The table lists the density and volume per atom of 11 crystals of four elements, calculated with r2SCAN in the unnamed code.

```
crystal	structure	density (g/cm³)	volume per atom (Å³)
Ga2Cu2SeS3	C2	4.7	19.3
Cs2NaInF6	Fm-3m	4.9	17.5
AlGa2InAs4	Amm2	5.0	24.2
NaLaTi2O6	Cmmm	5.0	11.6
Sc3GaIn2N6	R3	5.1	14.1
Ga3In3Sb5As	Cm	5.6	30.8
Sb4Te4SeS	Pm	5.6	32.6
Sr2TiBiO6	P4/mmm	6.3	13.9
SrAgBiSe3	P2_1/m	6.4	27.6
Cd3Cu2Sn3O8	C2	6.7	14.7
HfTiMo2C4	C2/m	9.0	10.8
```

The density ranges from 4.7 g/cm³ for Ga2Cu2SeS3 to 9.0 g/cm³ for HfTiMo2C4. In this table, no clear link between the density and the volume per atom can be seen. Density is the mean atomic mass divided by the volume per atom. With the mass in u and the volume in Å³, multiplying by 1.6605 gives the density in g/cm³. A mean density of 6.8 g/cm³ is found for the 3 crystals that contain titanium, and one of 5.5 g/cm³ for the others.